## Electron affinity, ionisation energy and band gap for a set of sheets that contain germanium

Calculations with r2SCAN in VASP gave the electron affinity, ionisation energy and band gap of the 13 sheets that contain germanium in this table. The structures had been relaxed beforehand with a different method, PBE.

```
crystal,electron affinity (eV),ionisation energy (eV),band gap (eV)
GeSnF8,6.500,11.229,4.729
GeSnS4,5.610,6.864,1.254
GeSn2Se6,5.545,6.178,0.634
Sc2Ge2S5,4.995,6.235,1.240
InGeBiSe4,4.975,5.910,0.935
GeBrN,4.878,6.746,1.868
Ge2Sb2S5,4.838,5.647,0.809
GaGeBiSe4,4.806,5.543,0.737
GeSnSb4Te8,4.198,4.866,0.668
GeP,4.001,5.908,1.907
Ge2AsP,3.849,5.659,1.810
GeAs,3.741,5.496,1.755
Ge4TeSe2S,3.332,4.578,1.246
```

Where the electron affinity is larger, the ionisation energy tends to be higher as well. An exception: GeSn2Se6 has a larger electron affinity than GeBrN (5.545 eV against 4.878 eV), and still its ionisation energy of 6.178 eV is lower than that of GeBrN, 6.746 eV. The tendency fails for Ge2Sb2S5 and GeP too. With 4.838 eV against 4.001 eV, the electron affinity of Ge2Sb2S5 is larger, yet its ionisation energy, 5.647 eV, is lower than the 5.908 eV found for GeP. The 4 crystals that contain tin have a mean ionisation energy of 7.284 eV, the others one of 5.747 eV.